# Calculated shear modulus, density and minimum optical phonon frequency for crystals of three elements

For 7 crystals of three elements, the shear modulus, density and minimum optical phonon frequency were computed at the MACE-MPA-0 level with MACE 0.3.16. The values are given in the table. Values of the mean atomic mass were taken from the formula of each crystal rather than from the calculations.

\begin{tabular}{lrrrrr}
\hline
crystal & structure & shear modulus (GPa) & mean atomic mass (u) & density (g/cm³) & min. optical phonon at Γ (cm⁻¹) \\
\hline
In2Cd3Pt3 & Pmm2 & 16 & 144.01 & 12.667 & 11.95 \\
YMnBi2 & I4/mmm & 23 & 140.45 & 9.017 & 24.56 \\
CuAuSn2 & P-6m2 & 19 & 124.48 & 9.568 & 40.79 \\
VWSi4 & F222 & 163 & 57.85 & 7.343 & 155.76 \\
TaSi5C6 & P3m1 & 119 & 32.79 & 4.863 & 75.45 \\
W2TeO9 & Cmmm & 98 & 53.27 & 5.740 & -28.98 \\
YPdSn & half-Heusler & 18 & 104.68 & 6.947 & 98.05 \\
\hline
\end{tabular}

The data showed a general tendency for the shear modulus to be lower where the mean atomic mass was higher. One deviation concerned YMnBi2 and YPdSn. Although YMnBi2 had the higher mean atomic mass, with 140.45 u against 104.68 u, its shear modulus (23 GPa) was higher than that of YPdSn (18 GPa). The extremes of the shear modulus were 163 GPa for VWSi4 and 16 GPa for In2Cd3Pt3.

Negative entries in the phonon frequency table stood for imaginary frequencies. These indicated that the structure, as given, was not a stable form.